### Fermi velocity and formation energy for a set of crystals of space group F-43m that contain tin

Calculations with PBEsol in VASP were carried out for 16 crystals of space group F-43m that contain tin, and the resulting Fermi velocity and formation energy are collected in the table. The mean atomic mass in the table is not a result of the calculations but follows directly from the formula.

```
crystal   mean atomic mass (u)  mean Fermi velocity (×10⁵ m/s)  formation energy (eV/atom)
Ag2HgSn                    134                            10.0                      0.0971
Ag2PtSn                    132                             9.6                     −0.1460
CuAgAuSn                   122                            11.0                      0.0188
MgCdAuSn                   113                            10.2                     −0.1180
Cd2AgSn                    113                            10.5                      0.1077
Zn2HgSn                    113                            11.3                      0.1935
Ag2PdSn                    110                            10.1                     −0.2014
LiInPtSn                   109                             8.4                     −0.4672
NiAg2Sn                     98                             8.0                      0.0208
Zn2AgSn                     89                            11.1                      0.1703
Co2AgSn                     86                             2.1                      0.3086
MgZrRuSn                    84                             3.4                     −0.2352
MgCuPdSn                    78                            11.1                     −0.4023
NiCu2Sn                     76                             8.6                     −0.0767
Ni2CuSn                     75                             6.3                     −0.0933
Mg2CdSn                     70                             9.3                     −0.0225
```

The lowest formation energy is obtained for LiInPtSn (−0.4672 eV/atom) and the highest formation energy for Co2AgSn (0.3086 eV/atom). In this set of crystals, formation energy and mean atomic mass do not appear to be related in any clear way. The 8 crystals that contain silver have a mean formation energy of 0.0470 eV/atom. For the remaining crystals it is −0.1527 eV/atom.